# Crystals that contain cobalt: maximum atomic spin moment and mean nearest-neighbour distance

This table contains 8 crystals that contain cobalt with their maximum atomic spin moment and mean nearest-neighbour distance, calculated with PBEsol in VASP 6.6.1.

```
crystal      structure  max. spin moment of an atom (μB)  mean nearest-neighbour distance (Å)
Co3Rh3W2          Amm2                             0.572                                2.553
CoCuO4            Cmmm                             0.906                                1.831
Mn2Fe3Co         P-3m1                             2.052                                2.396
FeCo              Cmmm                             2.529                                2.410
Al4CoNi2Rh        Fmm2                             0.412                                2.473
Co5Au4Sn3         P3m1                             1.658                                2.535
Co2Cu             C2/m                             1.558                                2.420
Fe4CoNi5Ru2       I4mm                             2.637                                2.490
```

Across the listed crystals, maximum atomic spin moment and mean nearest-neighbour distance vary without a clear connection. For the 3 entries that contain iron, the mean maximum atomic spin moment is 2.406 μB. It is 1.021 μB for all other entries.